The following table holds the density of states near the Fermi level and work function of 18 films with (111) faces. The values come from calculations in VASP with r2SCAN. The crystal structures were relaxed beforehand with PBE.

```
crystal	crystal structure	film	DOS within 0.2 eV of the Fermi level (states/eV per atom)	work function (eV)
Fe3Pt2Os3(111)	–	9 Å, Os at the surface	0.94	5.57
ScPt3(111)	Cu3Au type	4.6 Å	1.11	4.80
FePd3(111)	Cu3Au type	9.0 Å	0.64	4.92
Ir2P(111)	antifluorite	12.9 Å	0.38	5.00
Fe3Pd(111)	Cu3Au type	6.5 Å	1.06	4.70
PdSe2(111)	Pa-3	7.2 Å	0.65	5.65
CeY2Sn9(111)	–	8 Å, Y at the surface	0.70	4.05
TaIr3(111)	Cu3Au type	4.5 Å	1.12	4.90
Mg4Hg2Sn3(111)	–	12 Å, Hg at the surface	0.13	4.14
YB6(111)	Pm-3m	11.8 Å	0.10	4.25
Zr3Al(111)	Cu3Au type	10.1 Å	1.37	4.10
LiZn(111)	Fd-3m	14.2 Å	0.32	2.95
Ni3Pd(111)	Cu3Au type	6.3 Å	0.92	4.74
NiSi2(111)	fluorite	15.7 Å	0.30	4.71
TiH2(111)	fluorite	12.8 Å	0.64	4.08
AlCu(111)	–	8 Å, Al at the surface	0.29	4.04
Ru(111)	fcc	13.2 Å	1.28	4.97
Cs2TaCl6(111)	Fm-3m	6.1 Å	1.06	3.17
```

The density of states near the Fermi level is highest for Zr3Al(111), at 1.37 states/eV per atom, and lowest for YB6(111), at 0.10 states/eV per atom. The density of states near the Fermi level and the work function appear unrelated in these data. A similar density of states near the Fermi level does not imply a similar work function: PdSe2(111) has 0.65 states/eV per atom and 5.65 eV, TiH2(111) has 0.64 states/eV per atom and 4.08 eV.